## Energy above the bulk and mean nearest-neighbour distance for a set of single layers

This table lists the energy above the bulk and mean nearest-neighbour distance of 11 single layers. All values were calculated with MACE-MPA-0+D3(BJ) in MACE.

| crystal | energy above the bulk (J/m²) | mean nearest-neighbour distance (Å) |
|---|---|---|
| As2S3 | 0.336 | 2.285 |
| ScAlSe3 | 0.507 | 2.456 |
| HfCdCl6 | 0.177 | 2.490 |
| Hf4TiSnS12 | 0.400 | 2.508 |
| ZrS2 | 0.419 | 2.566 |
| MgIn2Se4 | 0.279 | 2.585 |
| HfSn2Se6 | 0.368 | 2.703 |
| SnSe2 | 0.386 | 2.723 |
| Sb2SeSI2 | 0.487 | 2.755 |
| Mg4I5Br3 | 0.191 | 2.789 |
| LaYGeI2 | 0.306 | 3.073 |

Within this set, there is no clear link between mean nearest-neighbour distance and energy above the bulk. Of the crystals listed, LaYGeI2 has the largest mean nearest-neighbour distance (3.073 Å) and As2S3 the smallest (2.285 Å).